## Mean nearest-neighbour distance and formation energy across crystals that contain indium

We calculate the mean nearest-neighbour distance and formation energy of 13 crystals that contain indium with SCAN+rVV10, running VASP 6.6.1, and collect the results in this table. The calculations do not produce the mean atomic mass. We compute it from the formula.

| crystal | structure | mean nearest-neighbour distance (Å) | mean atomic mass (u) | formation energy (eV/atom) |
|---|---|---|---|---|
| InAgAuBSe4 | I-4 | 2.27 | 93 | -0.2023 |
| Ga3InAs4 | P-43m | 2.48 | 78 | -0.3226 |
| MgGaInSe4 | R3m | 2.52 | 75 | -0.7599 |
| AlGaIn4As6 | P3m1 | 2.54 | 84 | -0.3211 |
| Al4InSb4P | I-4 | 2.54 | 74 | -0.2607 |
| InNiAuSn | P3m1 | 2.60 | 122 | -0.2793 |
| In4SbAs2P | P-42m | 2.62 | 95 | -0.2336 |
| InGeTe3 | P-31m | 2.63 | 114 | -0.1985 |
| In2BiP | P-4m2 | 2.66 | 117 | -0.0987 |
| In3AuSb2Te2 | P-4m2 | 2.76 | 130 | -0.1953 |
| LiIn3Sb2Te2 | P-4m2 | 2.78 | 106 | -0.4141 |
| In3AgSb2Te2 | P-4m2 | 2.79 | 119 | -0.2026 |
| In2TeSe | Fmmm | 2.89 | 109 | -0.3893 |

Crystals with a higher mean atomic mass mostly have a larger mean nearest-neighbour distance as well. InNiAuSn and LiIn3Sb2Te2 run against this tendency: InNiAuSn has the higher mean atomic mass (122 u against 106 u), yet its mean nearest-neighbour distance is smaller (2.60 Å against 2.78 Å).

A further exception involves InAgAuBSe4 and Al4InSb4P. InAgAuBSe4 has the higher mean atomic mass (93 u against 74 u), but its mean nearest-neighbour distance is smaller (2.27 Å against 2.54 Å). InAgAuBSe4 shows the smallest mean nearest-neighbour distance (2.27 Å), while In2TeSe shows the largest (2.89 Å).